## Calculated density, volume per atom and maximum atomic spin moment of crystals of four elements

For 9 crystals of four elements I computed the density, volume per atom and maximum atomic spin moment with PBE in Quantum ESPRESSO 7.5. The table gives the results. I list the mean atomic mass for reference. It comes from the formula, not from the calculations. These calculations do not show whether all of these crystals can be made, and some of them exist only on paper.

```
crystal             density (g/cm³)  mean atomic mass (u)  volume per atom (Å³)  max. spin moment of an atom (μB)
La2MnCoSi2 (P-4m2)              6.1                    75                20.348                             1.020
AlCoNiRu (F-43m)                8.3                    61                12.318                             1.220
Ba2LaFeO6 (Fm-3m)               6.2                    57                15.142                             2.340
Cr4GaCuS8 (F-43m)               4.0                    43                17.729                             2.668
Na2Mn2AsP (P4mm)                3.8                    44                19.147                             3.294
MnCoNi5Pt (Pmmm)               10.5                    75                11.856                             3.358
RbLaMn4As4 (C2/m)               5.8                    74                21.401                             3.447
MnNi3Pt3Ru (P4mm)              14.1                   115                13.503                             3.539
LiTl2FeF6 (P-3m1)               5.9                    59                16.381                             3.895
```

Crystals with a higher density mostly have a smaller volume per atom. An exception to this tendency: La2MnCoSi2 has a density of 6.1 g/cm³, above the 4.0 g/cm³ of Cr4GaCuS8, but its volume per atom (20.348 Å³) is larger than that of Cr4GaCuS8 (17.729 Å³). La2MnCoSi2 is denser than Cr4GaCuS8 even though it has the larger volume per atom. The reason is that its atoms are heavier on average, 75 u against 43 u. RbLaMn4As4 likewise does not follow the tendency when compared with Na2Mn2AsP. Its density is higher (5.8 g/cm³ versus 3.8 g/cm³), but its volume per atom is larger (21.401 Å³ versus 19.147 Å³). I find RbLaMn4As4 denser than Na2Mn2AsP, although its volume per atom is larger. The explanation is the mean atomic mass, which is 74 u for RbLaMn4As4 and 44 u for Na2Mn2AsP. Taking the 3 crystals that contain nickel separately, I get a mean density of 11.0 g/cm³. The other crystals average 5.3 g/cm³.